Crystals of space group P4/mmm: calculated transverse speed of sound and Young's modulus

Using SIESTA 5.4.2 with WC, transverse speed of sound and Young's modulus were calculated for 8 crystals of space group P4/mmm. The table gives the results. Mean atomic masses come from the formulas, not from the calculations.

| crystal | transverse speed of sound (km/s) | Young's modulus (GPa) | mean atomic mass (u) |
|---|---|---|---|
| Pb2SeS | 1.957 | 76.66 | 131.4 |
| MgPd | 2.288 | 97.33 | 65.4 |
| Cd2Rh | 2.341 | 126.57 | 109.2 |
| CaCuO2 | 3.932 | 190.55 | 33.9 |
| ZrHfN2 | 3.950 | 413.95 | 74.4 |
| CaFeO2 | 4.228 | 202.39 | 32.0 |
| Mg4SiGe | 4.317 | 111.45 | 33.0 |
| ZrTaC2 | 4.502 | 510.28 | 74.0 |

- Crystals with a higher Young's modulus mostly have a higher transverse speed of sound as well, though not in every case.
- CaCuO2 and Mg4SiGe go against this: CaCuO2 has the higher Young's modulus (190.55 GPa against 111.45 GPa), yet its transverse speed of sound is lower, 3.932 km/s against 4.317 km/s.
- Between Pb2SeS (1.957 km/s) and ZrTaC2 (4.502 km/s) lies the whole spread of transverse speed of sound in this table.